Calculations with PET-OMAD-S in UPET gave the maximum shift of a host atom and defect formation energy listed here for 10 nitrogen interstitials.

| crystal | crystal structure | defect | max. shift of a host atom (Å) | defect formation energy (eV) |
|---|---|---|---|---|
| V2H | I4_1/amd | N interstitial, cell of 25 atoms | 2.5 | −3.0 |
| Be2B | antifluorite | N interstitial, cell of 49 atoms | 2.1 | −2.4 |
| Ga4P3N | P-43m | N interstitial, cell of 33 atoms | 0.7 | 1.5 |
| HfVN2 | P-6m2 | N interstitial, +2.4% biaxial strain in the (0001) plane, cell of 37 atoms | 0.6 | 2.7 |
| NiB | Cmcm | N interstitial, cell of 25 atoms | 0.6 | 3.8 |
| Zr2CN | Pmmm | N interstitial, +3% biaxial strain in the (100) plane, cell of 33 atoms | 0.6 | 1.6 |
| ZrCu5 | F-43m | N interstitial, cell of 25 atoms | 0.4 | 0.6 |
| SrCu2As2 | I4/mmm | N interstitial, cell of 26 atoms | 0.3 | 2.2 |
| Al3Cu2 | C2/m | N interstitial, cell of 36 atoms | 0.2 | −0.8 |
| TiTaAl6 | Cmmm | N interstitial, cell of 33 atoms | 0.1 | −0.2 |

The N interstitial in NiB had the highest defect formation energy, 3.8 eV, and the N interstitial in V2H the lowest, −3.0 eV. The maximum shift of a host atom and the defect formation energy did not appear to be related in any clear way here. Across the table, the 3 crystals that contain nitrogen had a mean defect formation energy of 1.9 eV, and the others one of 0.0 eV. The defects were neutral, and their energies were for atoms exchanged with the pure elements.